This table contains 7 crystals that contain gold together with their maximum atomic spin moment, Poisson's ratio and bulk modulus. None of the values were taken from elsewhere, since I calculated all of them with PBE in VASP 6.6.1.

```
crystal   structure  max. spin moment of an atom (μB)  Poisson's ratio  bulk modulus (GPa)
MnAu      CsCl type                              3.88            0.363                 114
Fe2CoAu        Pmmm                              2.71            0.357                 158
CoAu3    Cu3Au type                              1.92            0.440                 136
Co3Au    Cu3Au type                              1.75            0.284                 180
Ni3Au    Cu3Au type                              0.54            0.331                 177
NiAu2Pd      P4/mmm                              0.44            0.420                 156
Ni2AuIr        Pmmm                              0.32            0.332                 195
```

The Poisson's ratio ranges from 0.284 for Co3Au to 0.440 for CoAu3. Crystals with a higher Poisson's ratio mostly have a lower bulk modulus, though this is a tendency and not a strict rule. For CoAu3 and MnAu, the relation is reversed. The Poisson's ratio of CoAu3 is higher (0.440 against 0.363), but its bulk modulus is higher (136 GPa against 114 GPa). The Poisson's ratio is almost equal for MnAu (0.363) and Fe2CoAu (0.357). Their bulk modulus, however, differs clearly: 114 GPa for MnAu and 158 GPa for Fe2CoAu.